Calculations with PBEsol in VASP 6.6.1 gave the surface energy, work function and mean nearest-neighbour distance of 13 films with (100) faces, which are collected in this table.

```
crystal,crystal structure,film,surface energy (J/m²),work function (eV),mean nearest-neighbour distance (Å)
TlAuSe2(100),I-4m2,9.2 Å,0.08,4.6,2.63
NbS2(100),rutile,9.0 Å,0.60,5.5,2.37
NbMnO4(100),I-4m2,5.8 Å,0.74,5.8,1.85
Co2SiGe(100),P2_1,4.5 Å,1.73,4.6,2.32
Zr5HfAgAu2(100),Fmm2,4.6 Å,1.80,3.9,2.82
NiCu6(100),C2/m,12.4 Å,1.83,4.7,2.46
TiAg(100),P4/nmm,7.2 Å,1.84,3.7,2.74
TiMnSi2(100),Pmn2_1,7.5 Å,2.10,4.5,2.38
NbAl3(100),I4/mmm,5.8 Å,2.20,4.5,2.69
CoNi2(100),C2/m,6.0 Å,2.48,5.2,2.42
WMoSi4(100),Cmmm,9.0 Å,2.49,4.4,2.53
RuC2(100),Pmmn,3.8 Å,3.46,4.8,1.59
RuRe3(100),Imm2,4.1 Å,3.73,4.6,2.51
```

Crystals with a larger work function mostly had a smaller mean nearest-neighbour distance. The tendency did not hold for CoNi2(100) and Co2SiGe(100). CoNi2(100) had a work function of 5.2 eV and a mean nearest-neighbour distance of 2.42 Å, while Co2SiGe(100) had 4.6 eV and 2.32 Å, so the larger work function came with the larger mean nearest-neighbour distance. The calculated mean nearest-neighbour distance was largest for Zr5HfAgAu2(100) (2.82 Å) and smallest for RuC2(100) (1.59 Å).